Computed minimum optical phonon frequency and elastic constant C44 of crystals of space group P6/mmm

The following table holds the minimum optical phonon frequency and elastic constant C44 of 17 crystals of space group P6/mmm. All values come from calculations with PBEsol in GPAW.

| crystal | min. optical phonon at Γ (cm⁻¹) | C44 (GPa) |
|---|---|---|
| LiZn2 | −35.3 | 17.4 |
| FeB2 | 312.1 | 142.8 |
| NbB2 | 436.2 | 237.2 |
| NaZn2 | 71.9 | 18.6 |
| LiGa2 | 54.4 | 9.9 |
| SrGa2 | 70.8 | 28.1 |
| Na2Tl | −43.3 | 3.1 |
| HfB2 | 451.0 | 277.1 |
| CrB2 | 422.7 | 180.5 |
| Li2Ag | −87.1 | 9.9 |
| LaGa2 | 49.8 | 58.3 |
| Ti | 139.0 | 56.7 |
| NbMoB4 | 105.3 | 191.9 |
| YB2 | 358.0 | 173.3 |
| BaSi2 | −73.7 | 49.1 |
| MoB2 | 301.2 | 164.5 |
| MgB2 | 341.0 | 78.3 |

Among the crystals, HfB2 reaches the highest elastic constant C44 with 277.1 GPa, while Na2Tl shows the lowest elastic constant C44 with 3.1 GPa. Sorting by elastic constant C44, we find that the minimum optical phonon frequency mostly rises along with it. A case that does not fit is the comparison of NbMoB4 (elastic constant C44 191.9 GPa, minimum optical phonon frequency 105.3 cm⁻¹) with MgB2 (elastic constant C44 78.3 GPa, minimum optical phonon frequency 341.0 cm⁻¹), where the higher elastic constant C44 is accompanied by a lower minimum optical phonon frequency. A further exception appears for BaSi2 and LiGa2. Although BaSi2 has the higher elastic constant C44, with 49.1 GPa against 9.9 GPa for LiGa2, the calculation gives BaSi2 a minimum optical phonon frequency of −73.7 cm⁻¹, which is lower than the 54.4 cm⁻¹ of LiGa2. The 8 crystals that contain boron have a mean elastic constant C44 of 180.7 GPa, and the others have one of 27.9 GPa. The table reports phonon frequencies, and negative values in it denote imaginary frequencies. These indicate that the crystal is not stable in the structure we compute.